Table of density of states near the Fermi level and surface energy for films with (100) faces

This table lists the density of states near the Fermi level and surface energy of 10 films with (100) faces. All values were calculated with PBE in CP2K 2026.2.

| crystal | crystal structure | film | DOS within 0.2 eV of the Fermi level (states/eV per atom) | surface energy (J/m²) |
|---|---|---|---|---|
| TaWO4(100) | Cmmm | 7.0 Å | 0.7 | 1.290 |
| YAlGe(100) | Cmcm | 4.1 Å | 0.4 | 1.148 |
| NiPb3P4(100) | I-42m | 5.9 Å | 0.7 | 0.251 |
| WP(100) | Pnma | 11.5 Å | 0.5 | 2.237 |
| ZrHf3N4(100) | Imm2 | 4.8 Å | 0.6 | 2.530 |
| W3Mo2(100) | C2/m | 19.5 Å | 0.7 | 3.501 |
| CoNiSi2(100) | P2_1 | 13.2 Å | 0.4 | 1.807 |
| CoAuGe2(100) | Pmn2_1 | 5.5 Å | 0.6 | 0.984 |
| TiIrSi2(100) | Pmn2_1 | 3.9 Å | 1.0 | 1.493 |
| WMoSi4(100) | P4/nmm | 6.4 Å | 0.7 | 2.716 |

There is no clear link between the density of states near the Fermi level and the surface energy here. Among the crystals that contain tungsten, 4 in all, the mean surface energy is 2.436 J/m². Among the others it is 1.369 J/m². Of all crystals here, W3Mo2(100) has the highest surface energy: 3.501 J/m². NiPb3P4(100) has the lowest surface energy: 0.251 J/m².